Maximum atomic spin moment and work function of films that contain magnesium

Below are 6 films that contain magnesium. For each one, the table shows the maximum atomic spin moment and work function that come out of our PBE calculations in SIESTA. The structures we start from come out of an earlier relaxation with PBEsol, not with the method used here.

```
crystal          crystal structure                     film  max. spin moment of an atom (μB)  work function (eV)
MgMn2GaGe2(001)                  –  13 Å, Ga at the surface                             2.236                 4.6
MgMn2CdGe2(001)                  –  13 Å, Cd at the surface                             2.150                 3.7
MgNiO2(11-20)                 R-3m                    6.0 Å                             1.425                 3.8
MgCuO2(100)                 Pmn2_1                    8.3 Å                             0.365                 5.0
MgMnGe(001)                 P4/nmm                   12.9 Å                             2.100                 3.0
MgMn2AlGe2(001)                  –  13 Å, Al at the surface                             2.155                 4.5
```

We find no clear link between work function and maximum atomic spin moment across this table. Of all these crystals, MgMnGe(001) shows the smallest work function at 3.0 eV, while MgCuO2(100) reaches 5.0 eV, the largest work function here.